## Computed values of density of states near the Fermi level and layer spacing for sheets that contain titanium

The density of states near the Fermi level and layer spacing of 13 sheets that contain titanium were obtained from PBE+D3(BJ) calculations run in VASP, and the results are tabulated here.

| crystal | form | DOS within 0.2 eV of the Fermi level (states/eV per atom) | layer spacing (Å) |
|---|---|---|---|
| TiCl3 | 2 layers | 0.673 | 5.899 |
| TiSe2 | 2 layers | 0.284 | 5.936 |
| TiSnSe3S | 3 layers | 0.236 | 5.982 |
| TiSeS | parallel, S over Ti | 0.250 | 5.997 |
| TiTeS | 2 layers | 0.442 | 6.144 |
| Ti2Br3Cl3 | 2 layers | 0.730 | 6.197 |
| Hf2TiTe3Se3 | 2 layers | 0.258 | 6.351 |
| TiTe2 | 4 layers | 0.490 | 6.421 |
| TiVTe4 | 2 layers | 0.575 | 6.445 |
| TiTeSe | turned 180°, Se over Te | 0.428 | 6.904 |
| TiClO | 2 layers | 0.528 | 7.539 |
| ZrTiTe2N | 3 layers | 0.409 | 9.853 |
| TiMo3Te8 | 2 layers | 0.413 | 13.102 |

The density of states near the Fermi level and the layer spacing appeared unrelated across the table.